# Density, mean nearest-neighbour distance, band gap and formation energy of crystals that contain gallium

For 9 crystals that contain gallium, we calculated density, mean nearest-neighbour distance, band gap and formation energy with r2SCAN in the unnamed plane-wave code. The results are in the table.

| crystal | structure | density (g/cm³) | mean nearest-neighbour distance (Å) | band gap (eV) | formation energy (eV/atom) |
|---|---|---|---|---|---|
| Ca3Ga8 | Immm | 4.8 | 2.6903 | 0.00 | -0.518 |
| Sc2AlGa4InO12 | P1 | 5.1 | 1.8764 | 3.40 | -2.582 |
| Ga2InSn3 | I-4m2 | 6.9 | 2.8871 | 0.00 | 0.149 |
| ScAl2GaP4 | P4/mmm | 3.6 | 2.5231 | 0.00 | -0.563 |
| Ga4SbP3 | P-43m | 4.6 | 2.4173 | 0.74 | -0.387 |
| Ga2InN3 | C222_1 | 6.5 | 1.9869 | 1.13 | -0.425 |
| AlGa2InP4 | Pm | 3.9 | 2.3851 | 1.60 | -0.517 |
| AlGa3AsN3 | Cm | 5.4 | 2.0079 | 0.00 | -0.495 |
| Ga2Ru | P4/mmm | 8.0 | 2.5359 | 0.00 | -0.349 |

- Of all crystals here, Ga2Ru has the highest density (8.0 g/cm³) and ScAl2GaP4 the lowest density (3.6 g/cm³).
- In most cases, the crystal with the higher formation energy also has the higher density.
- AlGa2InP4 is an exception. Its formation energy is higher than that of Sc2AlGa4InO12 (-0.517 eV/atom against -2.582 eV/atom), but its density is lower (3.9 g/cm³ against 5.1 g/cm³).
- Ga4SbP3 and AlGa3AsN3 are also an exception. Ga4SbP3 has the higher formation energy (-0.387 eV/atom against -0.495 eV/atom), but its density is lower: 4.6 g/cm³ against 5.4 g/cm³.
- Of the crystals, 3 contain phosphorus. Their mean density is 4.0 g/cm³, against 6.1 g/cm³ for the others.